### A table of ionisation energy and electron affinity for films with (010) faces

We report the ionisation energy and electron affinity of 19 films with (010) faces, calculated at the WC level with GPAW 26.7.0. The crystal structures were relaxed beforehand with PBEsol.

\begin{tabular}{lrrrr}
\hline
crystal & crystal structure & film & ionisation energy (eV) & electron affinity (eV) \\
\hline
Ga2InSb2P(010) & Imm2 & 8.6 Å & 4.4 & 4.327 \\
ScAlInN3(010) & Imm2 & 8.9 Å & 4.4 & 2.832 \\
Al2GaIn2P5(010) & Cm & 7.9 Å & 5.4 & 4.089 \\
AlGaInP3(010) & Cm & 7.9 Å & 5.4 & 4.094 \\
Si2GeN4(010) & P2\_1/m & 5.9 Å & 6.1 & 4.422 \\
AlGaPN(010) & Cm & 5.2 Å & 5.2 & 3.955 \\
GaInN2(010) & – & 12 Å, In at the surface & 5.2 & 4.614 \\
MgCd2HgSe4(010) & Cm & 10.7 Å & 5.7 & 4.449 \\
HfTiSe4(010) & Pc & 6.5 Å & 6.0 & 4.967 \\
Sb4Te5Se(010) & C2/m & 4.2 Å & 4.8 & 3.701 \\
Ga2InP3(010) & Imm2 & 17.7 Å & 5.3 & 4.474 \\
SnS(010) & Pnma & 6.0 Å & 4.9 & 4.142 \\
GaIn2P3(010) & Imm2 & 12.1 Å & 5.1 & 3.952 \\
Al2Ga3AsP4(010) & Cm & 5.8 Å & 5.5 & 5.114 \\
MgZn2CdO4(010) & Amm2 & 7.9 Å & 5.6 & 5.595 \\
Ga3SbAsP(010) & Imm2 & 8.1 Å & 4.6 & 3.960 \\
Al2GaP3(010) & Imm2 & 5.8 Å & 5.5 & 5.061 \\
Si5Sn(010) & Imm2 & 5.9 Å, H-capped & 4.3 & 3.135 \\
Cd3Se2S(010) & Imm2 & 19.1 Å & 5.7 & 4.745 \\
\hline
\end{tabular}

The ionisation energy is highest for Si2GeN4(010) (6.1 eV) and lowest for Si5Sn(010) (4.3 eV). The electron affinity and the ionisation energy broadly rise together: where the electron affinity is larger, the ionisation energy is mostly higher. The trend does not hold for Al2Ga3AsP4(010) and Si2GeN4(010). Although Al2Ga3AsP4(010) has the larger electron affinity (5.114 eV versus 4.422 eV), its ionisation energy of 5.5 eV is lower than the 6.1 eV of Si2GeN4(010). On average, the ionisation energy is 4.6 eV for the 3 crystals that contain antimony and 5.3 eV for the others.